**Computed mean nearest-neighbour distance and surface energy for a set of films with (11-20) faces**

This table collects the mean nearest-neighbour distance and surface energy of 16 films with (11-20) faces. The values come from SevenNet-l3i5 calculations carried out in SevenNet 0.13.0.

| crystal | crystal structure | film | mean nearest-neighbour distance (Å) | surface energy (J/m²) |
|---|---|---|---|---|
| GaAlSb2(11-20) | P3m1 | 11.0 Å | 2.6555 | 0.43 |
| NiBi(11-20) | NiAs type | 8.2 Å | 2.6303 | 0.71 |
| La2NiSi3(11-20) | P-6m2 | 4.0 Å | 2.5095 | 1.03 |
| TiS(11-20) | WC type | 9.8 Å | 2.4578 | 1.35 |
| CoRh(11-20) | WC type | 5.2 Å | 2.4236 | 2.16 |
| AlBAs2(11-20) | R3m | 9.2 Å | 2.1706 | 0.39 |
| TaNbCN(11-20) | R3m | 7.8 Å | 2.1178 | 2.24 |
| MnZnTeO(11-20) | P3m1 | 3.9 Å | 2.1049 | 0.04 |
| HfWC(11-20) | P3m1 | 6.2 Å | 2.0998 | 2.82 |
| WMoN2(11-20) | P3m1 | 8.8 Å | 1.9753 | 1.22 |
| GaBiTeO6(11-20) | P312 | 7.8 Å | 1.9520 | 0.96 |
| CrMoCN(11-20) | P3m1 | 5.6 Å | 1.9484 | 1.93 |
| MgZn3O4(11-20) | P3m1 | 6.6 Å | 1.9305 | 0.99 |
| AlGa2N3(11-20) | P3m1 | 8.0 Å | 1.8882 | 1.86 |
| AlGaO3(11-20) | R3c | 9.7 Å | 1.8686 | 1.50 |
| GaBSbN(11-20) | R3m | 7.0 Å | 1.7620 | 0.12 |

No crystal in the table exceeds the surface energy of HfWC(11-20), which is 2.82 J/m². None falls below that of MnZnTeO(11-20), which is 0.04 J/m². The mean nearest-neighbour distance and the surface energy show no evident connection here.